# Data set on crystals of space group R-3c, with elastic constant C13, density, bulk modulus and mean nearest-neighbour distance

This entry records elastic constant C13, density, bulk modulus and mean nearest-neighbour distance of 11 crystals of space group R-3c. The values were calculated with SevenNet-l3i5, using SevenNet.

```
crystal	C13 (GPa)	density (g/cm³)	bulk modulus (GPa)	mean nearest-neighbour distance (Å)
CuAu2Sn3	61	10.04	74.85	2.74
CuPd2Sn3	70	8.62	90.52	2.67
Sr3LiTaO6	44	5.68	92.28	2.17
LiNbO3	98	4.40	142.36	2.01
In2O3	101	6.95	150.58	2.16
LiTaO3	104	7.13	152.14	2.00
LiOsO3	119	8.04	162.51	1.93
Zr3C2	141	6.29	184.87	2.33
NbCuO3	157	5.93	199.99	1.99
Ga2O3	116	6.18	200.63	1.95
Al2O3	108	3.87	228.52	1.87
```

- At the top of the range in bulk modulus stood Al2O3 with 228.52 GPa, and at the bottom CuAu2Sn3 with 74.85 GPa.
- In most pairs of crystals, the one with the higher elastic constant C13 also had the higher bulk modulus.
- Zr3C2 and Al2O3 did not fit the tendency. Zr3C2 had the higher elastic constant C13, 141 GPa against 108 GPa, and still the lower bulk modulus, 184.87 GPa against 228.52 GPa.
- Averaged over the 8 crystals that contain oxygen, the bulk modulus was 166.13 GPa. For the rest it was 116.75 GPa.
- The series Al2O3 228.52 GPa, Ga2O3 200.63 GPa, In2O3 150.58 GPa replaced one element by the next in its group, and each step lowered the bulk modulus.